## Calculated formation energy, mean nearest-neighbour distance and density of crystals that contain nitrogen

For 12 crystals that contain nitrogen, the formation energy, mean nearest-neighbour distance and density listed here were calculated with PET-OMat-S+D3(BJ), using UPET.

| crystal | formation energy (eV/atom) | mean nearest-neighbour distance (Å) | density (g/cm³) |
|---|---|---|---|
| Y2Sc3AlN6 (C2) | -1.82 | 2.18 | 4.92 |
| Sc3GaN4 (C2/m) | -1.61 | 2.17 | 4.97 |
| Si3N4 (P31c) | -1.28 | 1.73 | 3.18 |
| Mg2SiSnN4 (Pc) | -0.86 | 1.90 | 4.28 |
| Mg3Si2SnN6 (P31m) | -0.85 | 1.84 | 3.93 |
| AlB5SbN5 (Cm) | -0.84 | 1.56 | 2.83 |
| InB7N8 (Cmm2) | -0.81 | 1.49 | 3.28 |
| Si3Ge3N8 (Imm2) | -0.64 | 1.85 | 5.39 |
| ScAlIn4N6 (Pm) | -0.41 | 2.21 | 7.23 |
| Ge3N4 (P31c) | -0.20 | 1.84 | 5.18 |
| Ge3N4 (Fd-3m) | -0.15 | 1.93 | 6.48 |
| Sn3N4 (I-43d) | 0.14 | 2.07 | 6.62 |

As a rule, the mean nearest-neighbour distance tends to be larger where the density is higher. One exception is Si3Ge3N8: its density is higher than that of Y2Sc3AlN6 (5.39 g/cm³ against 4.92 g/cm³), yet its mean nearest-neighbour distance, 1.85 Å, is smaller than that of Y2Sc3AlN6, 2.18 Å.

Ge3N4 (P31c) and Mg2SiSnN4 likewise run against the tendency, since Ge3N4 (P31c) combines a higher density (5.18 g/cm³ versus 4.28 g/cm³ for Mg2SiSnN4) with a mean nearest-neighbour distance of 1.84 Å, which is smaller than the 1.90 Å found for Mg2SiSnN4. Of the crystals listed, ScAlIn4N6 has the highest density, 7.23 g/cm³, and AlB5SbN5 the lowest, 2.83 g/cm³.